**Volume per atom and density of crystals of space group P4/mmm**

Calculations with LDA in SIESTA gave volume per atom and density for 8 crystals of space group P4/mmm. The results are listed below. The column for mean atomic mass is not a result of the calculations. It is taken from the formula.

| crystal | volume per atom (Å³) | mean atomic mass (u) | density (g/cm³) |
|---|---|---|---|
| TaW | 16.2 | 182.39 | 18.7 |
| PdPt | 14.4 | 150.75 | 17.4 |
| Al6RhIr5 | 13.1 | 102.16 | 13.0 |
| Ni4CuAgSb2 | 13.4 | 81.21 | 10.1 |
| BaSrO2 | 18.3 | 64.24 | 5.8 |
| CaZr2PbO6 | 13.6 | 52.57 | 6.4 |
| VCr | 11.7 | 51.47 | 7.3 |
| InH2F | 15.0 | 33.96 | 3.8 |

The volume per atom is largest for BaSrO2 (18.3 Å³) and smallest for VCr (11.7 Å³). In this table, the volume per atom does not follow the mean atomic mass in any clear way.

Compared with measurement, LDA usually underestimates volumes slightly. Densities are overestimated slightly as a result.